Here I collect 17 films that contain selenium and give their minimum direct gap, electron affinity and ionisation energy, each calculated with LDA using VASP. The crystal structures used here had already been relaxed with r2SCAN.

```
crystal            crystal structure    film  minimum direct gap (eV)  electron affinity (eV)  ionisation energy (eV)
BeSe(110)                zinc blende  20.1 Å                    2.650                     3.9                     6.1
Zn2CdSe3(11-20)                 P3m1   4.1 Å                    2.095                     3.9                     6.0
Mg2Zn2SeS3(11-20)               P3m1   9.9 Å                    2.304                     3.7                     6.0
Cd3SeS2(010)                    Imm2  12.6 Å                    1.104                     4.9                     6.0
InAgSe2(110)                   I-42d   6.4 Å                    1.306                     4.6                     5.9
ZnHgSe2(11-20)                  P3m1   8.3 Å                    1.140                     4.7                     5.9
CdHgTeSe(11-20)                 P3m1   4.6 Å                    1.688                     4.1                     5.7
Mg4Se3S(11-20)                 P-6m2  11.1 Å                    2.039                     3.5                     5.6
Cd3Te2Se(010)                   Imm2  20.2 Å                    0.722                     4.8                     5.5
ZnPbSeS(10-10)                P6_3mc  10.2 Å                    1.267                     4.3                     5.5
ZnCd2Te2Se(010)                 Imm2   8.8 Å                    1.017                     4.4                     5.4
InCuSe2(110)                   I-42d   8.2 Å                    0.623                     4.7                     5.3
CuGeAsSe(11-20)                  R3m   7.9 Å                    0.503                     5.0                     5.2
ZnCu2GeSe2S2(010)             Pmn2_1  13.2 Å                    0.584                     4.6                     5.1
Ge2TeSe(010)                      Cm   4.0 Å                    1.107                     4.3                     5.1
In2CuAsSe2(100)                I-4m2   8.4 Å                    0.255                     4.7                     5.0
Sn3TeSe2(100)                   Immm   8.7 Å                    0.393                     4.2                     4.6
```

- On the whole, the minimum direct gap is larger where the ionisation energy is higher, though not in every case.
- The tendency does not hold for Cd3SeS2(010) and Mg4Se3S(11-20). The ionisation energy of Cd3SeS2(010) is 6.0 eV and that of Mg4Se3S(11-20) is 5.6 eV, but the minimum direct gap of Cd3SeS2(010), 1.104 eV, is smaller than the 2.039 eV of Mg4Se3S(11-20).
- A further exception is Cd3Te2Se(010). Its ionisation energy is higher than that of Ge2TeSe(010) (5.5 eV against 5.1 eV), yet its minimum direct gap is smaller (0.722 eV against 1.107 eV).
- The largest minimum direct gap in the table belongs to BeSe(110), at 2.650 eV, and the smallest to In2CuAsSe2(100), at 0.255 eV.